Here we look at 14 crystals of space group P-6m2. For each one, MACE-MPA-0 calculations in MACE gave the formation energy and volume per atom shown in the table. Some of these crystals exist only on paper, and calculations like these do not show which of them can be made.

```
crystal	formation energy (eV/atom)	volume per atom (Å³)
K3In3Bi2	-0.111	38.395
InCuSn2	0.045	24.443
Mg14AlSb	-0.024	22.460
Na6CO	0.105	18.863
HfGaAu	-0.519	18.293
Al3Ag	-0.017	16.701
TiAl6Co	-0.200	15.488
Al3Cu3Ir2	-0.349	14.780
ScTlCu2O4	-1.596	14.444
IrRu3	-0.014	13.977
Sc5InN6	-1.524	13.643
VCo2MoP4	-0.633	12.610
TiMoCS	-0.787	12.516
Nb3VN4	-0.999	10.427
```

Start with the extremes: the formation energy is highest for Na6CO, at 0.105 eV/atom, and lowest for ScTlCu2O4, at -1.596 eV/atom. Compare the volume per atom and formation energy columns: a larger volume per atom tends to go with a higher formation energy. An exception is HfGaAu: its volume per atom is larger than that of IrRu3 (18.293 Å³ against 13.977 Å³), yet its formation energy is lower (-0.519 eV/atom against -0.014 eV/atom). K3In3Bi2 and Na6CO also break the trend. Of the two, K3In3Bi2 has the larger volume per atom, 38.395 Å³ compared with 18.863 Å³, yet its formation energy, -0.111 eV/atom, is lower than that of Na6CO, 0.105 eV/atom.